# On the minimum direct gaps of crystals that contain indium

The table lists the minimum direct gaps of 20 crystals that contain indium, calculated with PBE+D3(BJ) in GPAW 26.7.0. Before these calculations, the crystal structures were relaxed with PBEsol. The mean atomic mass was not a calculated result but followed from the formula.

```
crystal            mean atomic mass (u)  minimum direct gap (eV)
AlIn2N3 (P3m1)                     49.8                      0.2
AlGaInSb3 (Imm2)                   96.1                      0.3
Ga2In4As3P3 (Cm)                   76.4                      0.3
Al2In2SbP3 (Cmm2)                  62.3                      0.4
AlIn4As3P2 (C2)                    77.3                      0.5
GaInO3 (I4/mcm)                    46.5                      0.5
Al2In5N7 (C2)                      51.9                      0.6
Ga3InAs2P2 (Pmm2)                  67.0                      0.7
In2Te5 (I4/m)                     123.9                      0.9
GaIn2P3 (Imm2)                     65.4                      0.9
InSe (Pnnm)                        96.9                      1.1
AlGaInP3 (P3m1)                    50.7                      1.2
AlGa4InAs2P4 (Cm)                  57.9                      1.3
GaInO3 (Cm)                        46.5                      1.3
InAlN2 (P-6m2)                     42.5                      1.4
Al5InN6 (P3m1)                     27.8                      1.5
In4SiSnO10 (Amm2)                  47.9                      1.6
Ga3InO6 (Cm)                       42.0                      2.0
AlGaIn2O6 (P-6m2)                  42.2                      2.1
LiInO2 (I4_1/amd)                  38.4                      2.6
```

A larger minimum direct gap tended to go with a lower mean atomic mass. InSe and AlIn2N3 went against this. InSe had the larger minimum direct gap, 1.1 eV against 0.2 eV, but its mean atomic mass, 96.9 u, was higher than the 49.8 u of AlIn2N3.

Taken as a group, the 6 crystals that contain oxygen averaged 1.7 eV in minimum direct gap, the remaining ones 0.8 eV. The smallest minimum direct gap in the table belonged to AlIn2N3 (0.2 eV), the largest to LiInO2 (2.6 eV).